**Calculated mean nearest-neighbour distance and band gap for crystals of space group Fm-3m**

Here you will find calculated values of the mean nearest-neighbour distance and band gap for 13 crystals of space group Fm-3m. The calculations were done with TPSS in VASP.

```json
[
  {"crystal": "InAu3", "mean nearest-neighbour distance (Å)": 2.88, "band gap (eV)": 0.000},
  {"crystal": "Au3Si", "mean nearest-neighbour distance (Å)": 2.81, "band gap (eV)": 0.000},
  {"crystal": "AlFe3", "mean nearest-neighbour distance (Å)": 2.47, "band gap (eV)": 0.000},
  {"crystal": "HfTiPb2O6", "mean nearest-neighbour distance (Å)": 2.15, "band gap (eV)": 2.463},
  {"crystal": "ZrTiPb2O6", "mean nearest-neighbour distance (Å)": 2.16, "band gap (eV)": 2.419},
  {"crystal": "HfTiSn2O6", "mean nearest-neighbour distance (Å)": 2.15, "band gap (eV)": 1.787},
  {"crystal": "K2PtBr6", "mean nearest-neighbour distance (Å)": 2.78, "band gap (eV)": 1.370},
  {"crystal": "KIn3", "mean nearest-neighbour distance (Å)": 3.34, "band gap (eV)": 0.000},
  {"crystal": "HfTiGe2O6", "mean nearest-neighbour distance (Å)": 2.12, "band gap (eV)": 1.771},
  {"crystal": "Rb2NaAlF6", "mean nearest-neighbour distance (Å)": 2.12, "band gap (eV)": 7.271},
  {"crystal": "Fe3Si", "mean nearest-neighbour distance (Å)": 2.40, "band gap (eV)": 0.000},
  {"crystal": "Ba2TaSbO6", "mean nearest-neighbour distance (Å)": 2.23, "band gap (eV)": 1.763},
  {"crystal": "Rb2AlAuF6", "mean nearest-neighbour distance (Å)": 2.15, "band gap (eV)": 1.486}
]
```

Consider HfTiGe2O6 1.771 eV, HfTiSn2O6 1.787 eV, HfTiPb2O6 2.463 eV. Here a single element moves down its group, and the band gap goes up with every step. Looking at the mean nearest-neighbour distance and the band gap side by side, one tends to fall as the other rises. HfTiPb2O6 and HfTiGe2O6 go against this tendency. The mean nearest-neighbour distance of HfTiPb2O6 (2.15 Å) is larger than that of HfTiGe2O6 (2.12 Å), yet its band gap (2.463 eV) is larger than the band gap of HfTiGe2O6 (1.771 eV). The same kind of exception appears for ZrTiPb2O6 and Rb2AlAuF6. Although ZrTiPb2O6 has the larger mean nearest-neighbour distance, with 2.16 Å against 2.15 Å, the band gap of ZrTiPb2O6 is larger, at 2.419 eV compared with 1.486 eV for Rb2AlAuF6. The mean nearest-neighbour distance hardly separates Rb2NaAlF6 (2.12 Å) from Rb2AlAuF6 (2.15 Å), whereas the band gap does: 7.271 eV for Rb2NaAlF6 and 1.486 eV for Rb2AlAuF6.